PBE calculations in Quantum ESPRESSO gave the lattice parameter a, formation energy and density listed here for 6 crystals of space group Immm that contain antimony.

| crystal | a (Å) | formation energy (eV/atom) | density (g/cm³) |
|---|---|---|---|
| BiSbS3 | 4.58 | -0.003 | 5.5 |
| Y3SbAs2 | 4.19 | -1.410 | 5.6 |
| Y3Sb2As | 4.27 | -1.283 | 5.8 |
| AlIn5Sb6 | 5.06 | 0.080 | 6.7 |
| BiSbSe3 | 4.17 | -0.080 | 6.8 |
| BiSbTe3 | 4.48 | -0.027 | 7.1 |

Where the lattice parameter a is larger, the formation energy is usually higher too. Not all crystals follow this. Y3SbAs2 has a larger lattice parameter a than BiSbSe3 (4.19 Å against 4.17 Å) but a lower formation energy (-1.410 eV/atom against -0.080 eV/atom). Down the group, the lattice parameter a goes up at some steps and down at others: BiSbS3 4.58 Å, BiSbSe3 4.17 Å, BiSbTe3 4.48 Å.